Listed: 6 crystals that contain zirconium, with their effective electron mass, effective hole mass and band gap from PBE+D3(BJ) calculations in GPAW.

| crystal | electron mass (mₑ) | hole mass (mₑ) | band gap (eV) |
|---|---|---|---|
| ZrSnN2Cl2 (C2/m) | 0.674 | 1.62 | 1.31 |
| ZrHf2S6 (R-3) | 0.570 | 0.64 | 0.77 |
| ZrHf2S6 (P-3m1) | 0.605 | 0.64 | 0.74 |
| ZrHf3Se2S6 (Pm) | 0.471 | 0.40 | 0.57 |
| ZrSn2SeS5 (P3m1) | 0.622 | 0.63 | 0.57 |
| ZrHfSn2Se2S6 (P3m1) | 0.568 | 0.31 | 0.43 |

The largest band gap belongs to ZrSnN2Cl2, at 1.31 eV. The smallest belongs to ZrHfSn2Se2S6, at 0.43 eV. The effective hole mass tends to be larger where the band gap is larger. For the 3 crystals that contain selenium, the band gap averages 0.52 eV. For the remaining crystals it averages 0.94 eV.